Calculated Debye temperature and bulk modulus of crystals of space group P-43m

This table gives calculated Debye temperature and bulk modulus for 15 crystals of space group P-43m. The method is PET-MAD-S 1.6, and the program is UPET 0.3.1.

| crystal | elastic Debye temperature (K) | bulk modulus (GPa) |
|---|---|---|
| Li3NbS4 | 154.6 | 12 |
| Rb4SnS4 | 192.9 | 17 |
| SiSn7 | 200.2 | 42 |
| GaIn3Sb4 | 202.7 | 44 |
| Cd4TeSe3 | 172.2 | 44 |
| Cu4IBr3 | 173.2 | 51 |
| Ga4Sb3P | 274.6 | 54 |
| MgZn3Se4 | 272.1 | 57 |
| Mg4CuAu3Sn4 | 251.7 | 70 |
| Al4As3P | 412.2 | 70 |
| Zn4SeS3 | 331.5 | 71 |
| GaB3P4 | 782.7 | 141 |
| Zr4PdPt3Ge4 | 284.7 | 142 |
| Ti4PdPt3Ge4 | 331.9 | 144 |
| Hf4PdPt3Ge4 | 266.0 | 151 |

Of all entries, Hf4PdPt3Ge4 shows the highest bulk modulus and Li3NbS4 the lowest bulk modulus. In general, the Debye temperature is higher where the bulk modulus is higher, though not in every case. Compare Hf4PdPt3Ge4 with Al4As3P: a higher bulk modulus for Hf4PdPt3Ge4 (151 GPa against 70 GPa) comes with a lower Debye temperature (266.0 K against 412.2 K). Among the 3 crystals that contain germanium, the mean bulk modulus is 146 GPa. The other crystals give a mean of 56 GPa.